The following table reports calculated values of the Young's modulus and mean nearest-neighbour distance for 20 crystals that contain arsenic, obtained at the PET-OMAD-S+D3(BJ) level in UPET.

| crystal | structure | Young's modulus (GPa) | mean nearest-neighbour distance (Å) |
|---|---|---|---|
| AlGa5As4P2 | R3 | 100 | 2.373 |
| Al3AsP2 | Imm2 | 102 | 2.360 |
| AlGa2In3As6 | P-4m2 | 75 | 2.486 |
| Al7Sb2As5 | R3m | 83 | 2.468 |
| Al5In3As4P4 | P1 | 86 | 2.408 |
| Ga5As4P | R3m | 99 | 2.395 |
| Ga3SbAsP | Imm2 | 90 | 2.427 |
| Al6GaAs6P | Imm2 | 95 | 2.417 |
| AlGa7In4As6P6 | P1 | 88 | 2.409 |
| AlIn3Sb2As2 | Fmm2 | 60 | 2.569 |
| Ga7Sb2As5 | R3m | 86 | 2.456 |
| AlAs | wurtzite | 87 | 2.433 |
| Al2SbAs | P3m1 | 76 | 2.505 |
| B2AsN | P-4m2 | 340 | 1.763 |
| Ga5SbAs4 | Cm | 92 | 2.443 |
| Al2In5As6N | Imm2 | 77 | 2.461 |
| Ga2In3As5 | Imm2 | 73 | 2.486 |
| Ir2SbAsS2 | P2_1 | 243 | 2.375 |
| AlIn2As3 | P3m1 | 72 | 2.518 |
| Al3InSb2As2 | C2 | 74 | 2.510 |

In most of these crystals a higher Young's modulus is matched by a smaller mean nearest-neighbour distance, although this holds as a tendency rather than a rule. One departure from the trend concerns Ga5SbAs4 and Al5In3As4P4. Although the Young's modulus of Ga5SbAs4 is higher, at 92 GPa compared with 86 GPa, its mean nearest-neighbour distance is larger, 2.443 Å against 2.408 Å.

AlIn3Sb2As2 has the lowest Young's modulus in the table, 60 GPa, whereas that of B2AsN, 340 GPa, is the highest. The 13 crystals that contain aluminium have a mean Young's modulus of 83 GPa, compared with 146 GPa for the remainder.